Density of states near the Fermi level, Drude plasma energy and basal-plane phonon-limited resistivity at 300 K of crystals of space group P-3m1

The table lists the density of states near the Fermi level, Drude plasma energy and basal-plane phonon-limited resistivity at 300 K of 9 crystals of space group P-3m1, all calculated with r2SCAN in the unnamed plane-wave code.

| crystal | DOS within 0.2 eV of the Fermi level (states/eV per atom) | Drude plasma energy (eV) | basal-plane phonon-limited resistivity at 300 K (μΩ cm) |
|---|---|---|---|
| Nb2Mo | 0.9 | 8.2 | 9.00 |
| TaW2 | 0.4 | 7.1 | 4.33 |
| Al3Ni2Rh | 0.5 | 6.3 | 10.86 |
| Ru3Si2 | 1.0 | 6.2 | 25.45 |
| HfTa2C3 | 0.2 | 6.2 | 20.76 |
| HfTaC2 | 0.3 | 5.1 | 39.87 |
| TaVC2 | 0.5 | 4.4 | 43.03 |
| Y3Sb2S | 0.3 | 3.4 | 33.91 |
| Y3Mg2In | 0.8 | 2.8 | 44.54 |

The basal-plane phonon-limited resistivity at 300 K spans from TaW2, at 4.33 μΩ cm, to Y3Mg2In, at 44.54 μΩ cm. As the basal-plane phonon-limited resistivity at 300 K goes up, the Drude plasma energy mostly goes down. Nb2Mo breaks this: its basal-plane phonon-limited resistivity at 300 K is higher than that of TaW2, 9.00 μΩ cm against 4.33 μΩ cm, yet its Drude plasma energy is higher, 8.2 eV against 7.1 eV.